## Calculated elastic constant C44, maximum zone-centre phonon frequency without LO shift and shear modulus of crystals of three elements

The elastic constant C44, maximum zone-centre phonon frequency without LO shift and shear modulus in this table belong to 13 crystals of three elements and result from calculations with MACE-MPA-0 in MACE.

| crystal | C44 (GPa) | max. phonon at Γ, no LO shift (cm⁻¹) | shear modulus (GPa) |
|---|---|---|---|
| InAuS2 (R-3m) | 10.22 | 384 | 16.74 |
| Al2Co2Cu (P3m1) | 41.73 | 372 | 48.39 |
| LiInS2 (R3m) | 3.06 | 390 | 9.64 |
| GaInSb2 (P4/mmm) | 8.65 | 121 | 18.48 |
| MnSnSe3 (R3) | 11.39 | 192 | 16.38 |
| Al3P2N (P3m1) | 36.31 | 639 | 39.26 |
| YZr2Ti (P3m1) | 26.84 | 156 | 26.67 |
| SrNbO3 (cubic perovskite) | 53.85 | 538 | 75.73 |
| CoCuPd (P3m1) | 58.06 | 237 | 64.71 |
| TaAl3Ru2 (P4mm) | 111.45 | 381 | 98.45 |
| LiInSe (P4/mmm) | 0.74 | 282 | 7.08 |
| K2PdF4 (I4/mmm) | 14.46 | 448 | 15.53 |
| Co3Ni2Pd (P3m1) | 89.38 | 257 | 98.00 |

You can see a tendency for the shear modulus to be higher where the elastic constant C44 is higher. Compare K2PdF4 and GaInSb2: the elastic constant C44 is 14.46 GPa for K2PdF4 and 8.65 GPa for GaInSb2, while the shear modulus is 15.53 GPa and 18.48 GPa. So K2PdF4 has the higher elastic constant C44 but a lower shear modulus.

TaAl3Ru2 has the highest shear modulus in the table, 98.45 GPa, and LiInSe has the lowest, 7.08 GPa. The 4 crystals that contain indium have a mean shear modulus of 12.98 GPa. The others average 53.68 GPa.